Here 10 point defects in crystals that contain silicon appear with their distance to the site's neighbours and change in volume per atom, each computed with PET-OMat-S+D3(BJ) using UPET 0.3.1.

| crystal | crystal structure | defect | mean distance to neighbours (Å) | change in volume (%) |
|---|---|---|---|---|
| NaSi | C2/c | Sb-doped, cell of 32 atoms | 2.7001 | 1.92 |
| CaSiO3 | cubic perovskite | S-doped, cell of 40 atoms | 2.0973 | 4.50 |
| SiC | P6_3mc | Al-doped, +1% biaxial strain in the (0001) plane, cell of 32 atoms | 1.9827 | 0.41 |
| Si3Ge3N8 | R3 | Ga-doped, cell of 28 atoms | 1.9316 | 2.25 |
| SiGe2Sn3N8 | Pm | 6.25% C | 1.9192 | 0.53 |
| SiGeN2O | Cc | 25% Ga | 1.8783 | 3.53 |
| SiGe5N8 | Pm | B-doped, cell of 28 atoms | 1.6077 | −3.97 |
| ZrHfSi2O8 | I-4 | B-doped, cell of 24 atoms | 1.5173 | −2.15 |
| YNbSi2O8 | I-4 | B-doped, cell of 24 atoms | 1.5131 | −1.96 |
| SiO2 | C2 | B-doped, cell of 24 atoms | 1.4729 | −8.18 |

In most pairs of crystals, the one with the larger distance to the site's neighbours also has the larger change in volume per atom. Compare Al-doped SiC with SiGeN2O with 25% Ga: Al-doped SiC has the larger distance to the site's neighbours (1.9827 Å versus 1.8783 Å) but the smaller change in volume per atom (0.41 % versus 3.53 %). Averaged over the 5 crystals that contain oxygen, the distance to the site's neighbours is 1.6958 Å. The remaining crystals average 2.0283 Å.